Computed change in volume per atom, distance to the site's neighbours and substitution energy of bismuth-doped crystals that contain indium

What follows is a table of 6 bismuth-doped crystals that contain indium with their change in volume per atom, distance to the site's neighbours and substitution energy. None of the values is measured. All were calculated at the r2SCAN level using VASP.

```
crystal    crystal structure                      defect  change in volume (%)  mean distance to neighbours (Å)  substitution energy (eV)
In                       bcc  Bi-doped, cell of 32 atoms                  1.05                             3.30                      0.14
In2SbAs                 P3m1  Bi-doped, cell of 36 atoms                  0.51                             2.86                      0.44
In2S3                   R-3c  Bi-doped, cell of 40 atoms                  1.49                             2.78                      1.17
MgHfIn2O6              P-3m1  Bi-doped, cell of 40 atoms                  2.96                             2.42                      3.19
InN                 wurtzite  Bi-doped, cell of 36 atoms                  1.62                             2.32                      2.30
Mg2InSbN4             Pmn2_1  Bi-doped, cell of 32 atoms                  1.23                             2.12                      2.06
```

If we compare the substitution energy with the change in volume per atom, we find that the two rise together for the most part. One exception is Bi-doped In2SbAs compared with Bi-doped In. Although the substitution energy of Bi-doped In2SbAs is higher, at 0.44 eV against 0.14 eV, its change in volume per atom of 0.51 % is smaller than the 1.05 % of Bi-doped In. The largest change in volume per atom in the table belongs to Bi-doped MgHfIn2O6, at 2.96 %, and the smallest to Bi-doped In2SbAs, at 0.51 %.